Calculations with r2SCAN+D3(BJ)-ATM in the unnamed plane-wave code gave distance to the site's neighbours and change in volume per atom for 10 point defects in crystals that contain indium. The table collects the results.

\begin{tabular}{lrrrr}
\hline
crystal & crystal structure & defect & mean distance to neighbours (Å) & change in volume (\%) \\
\hline
In & I4/mmm & Nb-doped, cell of 32 atoms & 3.1523 & -2.76 \\
InSb & wurtzite & 12.5\% Cd & 2.7897 & -0.65 \\
InGaZnO4 & R3m & N-doped, cell of 28 atoms & 2.1338 & 0.43 \\
In6As5P & P3m1 & Ge-doped, cell of 48 atoms & 2.4946 & -0.22 \\
Sc7InN8 & C2/m & 12.5\% C & 2.2763 & 1.51 \\
Na3InP2O8 & C2/m & Sn-doped, cell of 56 atoms & 1.9287 & 3.20 \\
Al3InO6 & R3 & Ga-doped, cell of 40 atoms & 1.9897 & 0.64 \\
In3AsPN & P3m1 & Ge-doped, cell of 54 atoms & 2.5625 & -0.10 \\
ScZnInO4 & R3m & Sn-doped, cell of 28 atoms & 2.1450 & 0.86 \\
Al2GaInAsP3 & Cm & Mg-doped, cell of 48 atoms & 2.4931 & 0.58 \\
\hline
\end{tabular}

In most pairs of crystals, the one with the larger change in volume per atom has the smaller distance to the site's neighbours. One exception is Sc7InN8 with 12.5% C. Its change in volume per atom of 1.51 % exceeds the 0.43 % of N-doped InGaZnO4. Its distance to the site's neighbours, 2.2763 Å, is nevertheless larger than the 2.1338 Å of N-doped InGaZnO4.

Of the crystals in the table, Sn-doped Na3InP2O8 has the largest change in volume per atom, at 3.20 %. The smallest change in volume per atom belongs to Nb-doped In, at −2.76 %. Averaged over the 4 crystals that contain oxygen, the change in volume per atom is 1.28 %. Averaged over the others, it is −0.27 %.